# Calculated energy above the bulk, mean nearest-neighbour distance and layer spacing of sheets that contain zirconium

The table covers 11 sheets that contain zirconium. Each row gives energy above the bulk, mean nearest-neighbour distance and layer spacing as calculated with PET-MAD-S 1.6+D3(BJ), using UPET 0.3.1.

```json
[
  {"crystal": "ZrHfN2Cl2", "form": "2 layers", "energy above the bulk (J/m²)": 0.23, "mean nearest-neighbour distance (Å)": 2.326, "layer spacing (Å)": 9.2684},
  {"crystal": "ZrNCl", "form": "2 layers", "energy above the bulk (J/m²)": 0.27, "mean nearest-neighbour distance (Å)": 2.338, "layer spacing (Å)": 9.2577},
  {"crystal": "ZrTe5", "form": "2 layers", "energy above the bulk (J/m²)": 0.29, "mean nearest-neighbour distance (Å)": 2.884, "layer spacing (Å)": 7.3252},
  {"crystal": "ZrHfSe4", "form": "2 layers", "energy above the bulk (J/m²)": 0.34, "mean nearest-neighbour distance (Å)": 2.668, "layer spacing (Å)": 6.1750},
  {"crystal": "Zr2HfSe6", "form": "3 layers", "energy above the bulk (J/m²)": 0.34, "mean nearest-neighbour distance (Å)": 2.670, "layer spacing (Å)": 6.1567},
  {"crystal": "ZrSe2", "form": "4 layers", "energy above the bulk (J/m²)": 0.35, "mean nearest-neighbour distance (Å)": 2.689, "layer spacing (Å)": 6.1233},
  {"crystal": "ZrPtSn2Se8", "form": "2 layers", "energy above the bulk (J/m²)": 0.33, "mean nearest-neighbour distance (Å)": 2.606, "layer spacing (Å)": 6.1155},
  {"crystal": "Zr3Se2S4", "form": "2 layers", "energy above the bulk (J/m²)": 0.35, "mean nearest-neighbour distance (Å)": 2.591, "layer spacing (Å)": 5.9345},
  {"crystal": "ZrSnS4", "form": "4 layers", "energy above the bulk (J/m²)": 0.34, "mean nearest-neighbour distance (Å)": 2.565, "layer spacing (Å)": 5.8914},
  {"crystal": "ZrHf3S8", "form": "2 layers", "energy above the bulk (J/m²)": 0.35, "mean nearest-neighbour distance (Å)": 2.544, "layer spacing (Å)": 5.8263},
  {"crystal": "ZrS2", "form": "3 layers", "energy above the bulk (J/m²)": 0.37, "mean nearest-neighbour distance (Å)": 2.567, "layer spacing (Å)": 5.7848}
]
```

On the whole, the energy above the bulk falls as the layer spacing rises: where the layer spacing is larger, the energy above the bulk tends to be lower. Compare ZrSe2 with ZrSnS4. The layer spacing is 6.1233 Å for ZrSe2 and 5.8914 Å for ZrSnS4. The energy above the bulk is 0.35 J/m² and 0.34 J/m². So ZrSe2 has the larger layer spacing and yet the higher energy above the bulk. ZrS2 has the highest energy above the bulk in the table, 0.37 J/m², and ZrHfN2Cl2 the lowest, 0.23 J/m². Of the crystals in the table, 4 contain sulfur. Their mean energy above the bulk is 0.35 J/m², against 0.31 J/m² for the others.